# Mean nearest-neighbour distance and band gap of crystals that contain zinc

Each row of the table is one of 10 crystals that contain zinc, and the columns give the mean nearest-neighbour distance and band gap. These values were obtained by calculation with r2SCAN in the unnamed code.

```json
[
  {"crystal": "Mg2Zn2SiGeS8", "structure": "C2/m", "mean nearest-neighbour distance (Å)": 2.37, "band gap (eV)": 0.3},
  {"crystal": "Zn6TeSe5", "structure": "P3m1", "mean nearest-neighbour distance (Å)": 2.47, "band gap (eV)": 1.0},
  {"crystal": "Zn2Si2As3P", "structure": "C2", "mean nearest-neighbour distance (Å)": 2.33, "band gap (eV)": 1.4},
  {"crystal": "MgZnGe4O10", "structure": "Amm2", "mean nearest-neighbour distance (Å)": 1.86, "band gap (eV)": 2.6},
  {"crystal": "Ca2ZnTe3", "structure": "P6_322", "mean nearest-neighbour distance (Å)": 3.09, "band gap (eV)": 0.0},
  {"crystal": "Zn3Hg2SeS4", "structure": "R3m", "mean nearest-neighbour distance (Å)": 2.41, "band gap (eV)": 0.7},
  {"crystal": "Mg2Zn", "structure": "antifluorite", "mean nearest-neighbour distance (Å)": 2.78, "band gap (eV)": 0.0},
  {"crystal": "SrZnCuGe2", "structure": "I-4m2", "mean nearest-neighbour distance (Å)": 2.68, "band gap (eV)": 0.0},
  {"crystal": "V2Zn5Pt", "structure": "C222", "mean nearest-neighbour distance (Å)": 2.65, "band gap (eV)": 0.0},
  {"crystal": "Mg5ZnSe6", "structure": "P4/mmm", "mean nearest-neighbour distance (Å)": 2.70, "band gap (eV)": 1.1}
]
```

There is a tendency here, though not a strict law. A larger band gap generally goes with a smaller mean nearest-neighbour distance. Mg5ZnSe6 and Mg2Zn2SiGeS8 run against this tendency. Mg5ZnSe6 has the larger band gap of the two (1.1 eV and 0.3 eV), while its mean nearest-neighbour distance is larger (2.70 Å and 2.37 Å). Scanning the mean nearest-neighbour distance column, you will find the largest value for Ca2ZnTe3, at 3.09 Å, and the smallest for MgZnGe4O10, at 1.86 Å.